## Crystals that contain tin: volume per atom and bulk modulus

Here we look at 7 crystals that contain tin. Their volume per atom and bulk modulus were calculated with rigid-ion Morse in LAMMPS and are given in the table. The column with the mean atomic mass needs no calculation, since the formula fixes it.

```
crystal                mean atomic mass (u)  volume per atom (Å³)  bulk modulus (GPa)
Si6GeSnO16 (Fmmm)                        26                  8.90              292.71
MgTiSnO5 (Cmc2_1)                        34                 12.29              156.90
ZrTi2SnO8 (I-4)                          36                 11.08              173.20
ZrSiGeSnO8 (I-4)                         37                 10.30              217.31
ZrSiGeSnO8 (P-1)                         37                 10.54              255.37
MgZn3Sn2O8 (R-3m)                        42                 11.33              155.54
Ba3SrZr2Sn2O12 (I4mm)                    56                 14.31              167.17
```

As a rule of thumb for this table, the volume per atom is smaller in crystals whose bulk modulus is higher. Not every pair fits. Ba3SrZr2Sn2O12 has a bulk modulus of 167.17 GPa and MgZn3Sn2O8 one of 155.54 GPa, so the bulk modulus of Ba3SrZr2Sn2O12 is higher, but the volume per atom of Ba3SrZr2Sn2O12 is larger: 14.31 Å³, compared with 11.33 Å³ for MgZn3Sn2O8. Taking only the 3 crystals that contain germanium, we get a mean bulk modulus of 255.13 GPa. The other crystals give 163.20 GPa.